**Table of extinction coefficient at 193 nm, refractive index at 589 nm, formation energy and mean nearest-neighbour distance for crystals of space group P4/mmm**

This table gives extinction coefficient at 193 nm, refractive index at 589 nm, formation energy and mean nearest-neighbour distance for 10 crystals of space group P4/mmm. Calculations done in VASP 6.6.1 at the PBEsol level.

| crystal | extinction coefficient at 193 nm | refractive index at 589 nm | formation energy (eV/atom) | mean nearest-neighbour distance (Å) |
|---|---|---|---|---|
| TaFePb2O6 | 1.95 | 2.89 | -1.8375 | 2.1073 |
| Ca2ZrTiO6 | 1.62 | 2.52 | -3.2009 | 2.1199 |
| NbSnPb2O6 | 1.78 | 2.06 | -1.7650 | 2.1822 |
| CaMg2PN | 1.80 | 3.60 | -0.8868 | 2.3121 |
| CaMg2AsN | 1.84 | 3.78 | -0.9125 | 2.3397 |
| FeRuSi4 | 2.97 | 3.91 | -0.4576 | 2.3538 |
| RuSi2 | 2.94 | 3.80 | -0.4863 | 2.3740 |
| CaMg2SbN | 2.10 | 3.99 | -0.8381 | 2.4099 |
| CaMg2BiN | 2.15 | 4.21 | -0.7572 | 2.4359 |
| AgRu | 1.77 | 2.32 | 0.6636 | 2.6157 |

Most crystals here follow one pattern. The higher the extinction coefficient at 193 nm, the higher the refractive index at 589 nm. A few break it. Not all pairs follow. For NbSnPb2O6, extinction coefficient at 193 nm is 1.78 and refractive index at 589 nm is 2.06. For Ca2ZrTiO6, extinction coefficient at 193 nm is 1.62 and refractive index at 589 nm is 2.52. So the higher extinction coefficient at 193 nm comes with the lower refractive index at 589 nm here. Extinction coefficient at 193 nm is almost equal for CaMg2PN and AgRu, at 1.80 and 1.77. But refractive index at 589 nm is 3.60 for CaMg2PN and 2.32 for AgRu. 3 crystals contain oxygen. Their mean refractive index at 589 nm is 2.49. The others average 3.66. Down the group, refractive index at 589 nm goes up every step: CaMg2PN 3.60, CaMg2AsN 3.78, CaMg2SbN 3.99, CaMg2BiN 4.21.